For 13 hydrogen interstitials in crystals that contain titanium, the maximum shift of a host atom and defect formation energy were calculated with SevenNet-0 using SevenNet 0.13.0. The results are tabulated below.

| crystal | crystal structure | defect | max. shift of a host atom (Å) | defect formation energy (eV) |
|---|---|---|---|---|
| Ti | hcp | H interstitial, +2.4% biaxial strain in the (0001) plane, cell of 37 atoms | 0.09 | -1.0 |
| HfTiCuSb3 | Pmm2 | H interstitial, cell of 25 atoms | 0.12 | -0.4 |
| TiCo6Mo | P-6m2 | H interstitial, cell of 25 atoms | 0.13 | 0.3 |
| TiNbAl6 | C2/m | H interstitial, cell of 25 atoms | 0.16 | 0.5 |
| TiSi3O8 | C2/m | H interstitial, cell of 37 atoms | 0.21 | 0.3 |
| Ti3NbO8 | Cmmm | H interstitial, cell of 25 atoms | 0.26 | 0.4 |
| ZrTi3O8 | Cm | H interstitial, cell of 37 atoms | 0.26 | -0.1 |
| HfTiPb2O6 | I4mm | H interstitial, cell of 31 atoms | 0.27 | 0.5 |
| TiNb2MoN4 | P2/m | H interstitial, cell of 33 atoms | 0.28 | 1.6 |
| Ti2O3 | R-3c | H interstitial, cell of 41 atoms | 0.33 | 1.1 |
| Ba2HfTiO6 | Amm2 | H interstitial, cell of 31 atoms | 0.39 | 0.8 |
| Hf3TiO8 | I-42m | H interstitial, cell of 25 atoms | 0.40 | 1.4 |
| TiSiC2 | P6_3mc | H interstitial, cell of 33 atoms | 0.83 | 0.6 |

The maximum shift of a host atom ranged from 0.09 Å for the H interstitial in Ti up to 0.83 Å for the H interstitial in TiSiC2. A higher defect formation energy tended to go with a larger maximum shift of a host atom in this table. The H interstitial in TiNb2MoN4 and the H interstitial in TiSiC2 were one exception. Although the H interstitial in TiNb2MoN4 had the higher defect formation energy (1.6 eV, against 0.6 eV for the H interstitial in TiSiC2), its maximum shift of a host atom of 0.28 Å was smaller than the 0.83 Å of the H interstitial in TiSiC2.

The defects were neutral. Their energies were taken with atoms exchanged with the pure elements.